Crystals of space group Fmm2: band gaps

The table lists the band gaps of 8 crystals of space group Fmm2, calculated with PBE in VASP 6.6.1. The mean atomic mass was not calculated with the method above. It follows from the chemical formula. Band gaps calculated with PBE are usually smaller than measured ones.

| crystal | band gap (eV) | mean atomic mass (u) |
|---|---|---|
| Si2As | 0.00 | 43.70 |
| Rh3Os5 | 0.00 | 157.49 |
| ZnCd3Se2S2 | 0.81 | 78.08 |
| PbSe | 1.55 | 143.09 |
| SnPb3S4 | 0.06 | 108.57 |
| RuSi6 | 0.00 | 38.51 |
| Pb4Te3Se | 0.63 | 161.32 |
| ScAl7N8 | 2.93 | 21.62 |

Comparing the band gap with the mean atomic mass across the table reveals no clear pattern.